**Calculated transverse speed of sound, bulk modulus and shear modulus of crystals that contain silicon**

The table below lists the transverse speed of sound, bulk modulus and shear modulus of 15 crystals that contain silicon, all calculated with PET-OMAD-S+D3(BJ) in UPET 0.3.1.

```json
[
  {"crystal": "MgZnSi2S6 (P1)", "transverse speed of sound (km/s)": 2.5, "bulk modulus (GPa)": 37.35, "shear modulus (GPa)": 17.3},
  {"crystal": "HfSiC2 (P6_3mc)", "transverse speed of sound (km/s)": 2.8, "bulk modulus (GPa)": 176.24, "shear modulus (GPa)": 59.1},
  {"crystal": "ZrHfSi2Se2 (Imma)", "transverse speed of sound (km/s)": 3.3, "bulk modulus (GPa)": 126.45, "shear modulus (GPa)": 85.0},
  {"crystal": "Zn2SiGeP4 (I-4)", "transverse speed of sound (km/s)": 3.6, "bulk modulus (GPa)": 91.22, "shear modulus (GPa)": 50.6},
  {"crystal": "Ti3Si3N8 (P-6)", "transverse speed of sound (km/s)": 3.7, "bulk modulus (GPa)": 176.78, "shear modulus (GPa)": 47.4},
  {"crystal": "Zr3Si3N8 (C2)", "transverse speed of sound (km/s)": 3.7, "bulk modulus (GPa)": 172.67, "shear modulus (GPa)": 68.0},
  {"crystal": "Si3Ge2SnN8 (Pm)", "transverse speed of sound (km/s)": 3.9, "bulk modulus (GPa)": 148.21, "shear modulus (GPa)": 72.4},
  {"crystal": "ZnSiN2 (P3m1)", "transverse speed of sound (km/s)": 4.4, "bulk modulus (GPa)": 191.17, "shear modulus (GPa)": 94.6},
  {"crystal": "Si5PbC6 (P31m)", "transverse speed of sound (km/s)": 5.4, "bulk modulus (GPa)": 201.61, "shear modulus (GPa)": 151.1},
  {"crystal": "Si7PbC8 (Pm)", "transverse speed of sound (km/s)": 5.4, "bulk modulus (GPa)": 200.81, "shear modulus (GPa)": 138.4},
  {"crystal": "ZrSi7C8 (Pm)", "transverse speed of sound (km/s)": 5.7, "bulk modulus (GPa)": 203.13, "shear modulus (GPa)": 121.2},
  {"crystal": "Si4SnC5 (R3m)", "transverse speed of sound (km/s)": 5.8, "bulk modulus (GPa)": 199.33, "shear modulus (GPa)": 144.9},
  {"crystal": "LiAlSi2N4 (I-4)", "transverse speed of sound (km/s)": 6.0, "bulk modulus (GPa)": 190.41, "shear modulus (GPa)": 116.9},
  {"crystal": "Si7SnC8 (R3m)", "transverse speed of sound (km/s)": 6.2, "bulk modulus (GPa)": 205.43, "shear modulus (GPa)": 151.8},
  {"crystal": "Si3GeO8 (R-3)", "transverse speed of sound (km/s)": 6.3, "bulk modulus (GPa)": 310.39, "shear modulus (GPa)": 208.5}
]
```

There is a general tendency in the table for the shear modulus to increase as the transverse speed of sound increases. You can see an exception in LiAlSi2N4 and Si5PbC6: LiAlSi2N4 has the higher transverse speed of sound of the two, 6.0 km/s compared with 5.4 km/s, and still its shear modulus (116.9 GPa) is lower than that of Si5PbC6 (151.1 GPa). The transverse speed of sound is highest for Si3GeO8, at 6.3 km/s, and lowest for MgZnSi2S6, at 2.5 km/s.

Keep in mind that these calculations say nothing about whether every crystal here can be made, and some are known only on paper.